The table below lists the work function and density of states near the Fermi level of 9 films with (11-20) faces, all calculated with PBE in VASP. The calculations start from structures that had already been relaxed with PBEsol.

\begin{tabular}{lrrrr}
\hline
crystal & crystal structure & film & work function (eV) & DOS within 0.2 eV of the Fermi level (states/eV per atom) \\
\hline
Si2GeC(11-20) & P3m1 & 5.1 Å & 4.94 & 0.449 \\
AlAgAu(11-20) & R3m & 4.4 Å & 4.60 & 0.524 \\
CoCuSi4(11-20) & R-3m & 7.7 Å & 4.57 & 0.323 \\
WN(11-20) & WC type & 7.1 Å & 4.51 & 0.620 \\
NiCu(11-20) & R-3m & 6.2 Å & 4.49 & 1.236 \\
Ti2Co2NiSi4(11-20) & P3m1 & 7.5 Å & 4.26 & 0.729 \\
TiMoC2(11-20) & P-6m2 & 3.6 Å & 3.99 & 0.651 \\
Ca2MgCdSi2(11-20) & – & 9 Å, Cd at the surface & 3.98 & 0.599 \\
LiMoO2(11-20) & R-3m & 8.3 Å & 3.21 & 0.333 \\
\hline
\end{tabular}

The density of states near the Fermi level is highest for NiCu(11-20), at 1.236 states/eV per atom, and lowest for CoCuSi4(11-20), at 0.323 states/eV per atom. Across these entries, the density of states near the Fermi level does not follow the work function in any recognizable way. WN(11-20) and NiCu(11-20) nearly match in work function, at 4.51 eV and 4.49 eV, but not in density of states near the Fermi level, where they give 0.620 states/eV per atom and 1.236 states/eV per atom.